## Table of lattice parameter a and density for crystals of space group R3m that contain carbon

For each of 13 crystals of space group R3m that contain carbon, the table gives the lattice parameter a and density as calculated with rev-vdW-DF2 in VASP.

| crystal | a (Å) | density (g/cm³) |
|---|---|---|
| GePb3C6 | 3.0494 | 8.66 |
| B2TeC | 3.0760 | 5.34 |
| NbGeSnC | 3.2510 | 6.30 |
| HfGeSnC | 3.7195 | 7.59 |
| Ge2C3 | 2.9074 | 5.30 |
| TiVC | 3.0033 | 5.15 |
| Ta2Si3Sn2C3 | 3.1299 | 7.80 |
| GeSnC2 | 3.3822 | 6.29 |
| Si3C2 | 3.1278 | 3.01 |
| GeSn2C2 | 3.1658 | 6.38 |
| Si3Sn2C5 | 3.0934 | 4.76 |
| Si4Ge3PbC2 | 3.3073 | 5.31 |
| WC | 2.9550 | 15.53 |

Within this set, the lattice parameter a gives no useful indication of the density. Extremes of lattice parameter a: maximum 3.7195 Å (HfGeSnC), minimum 2.9074 Å (Ge2C3). Within the table, the 6 crystals that contain tin show a mean lattice parameter a of 3.2903 Å, compared with 3.0609 Å for those that do not.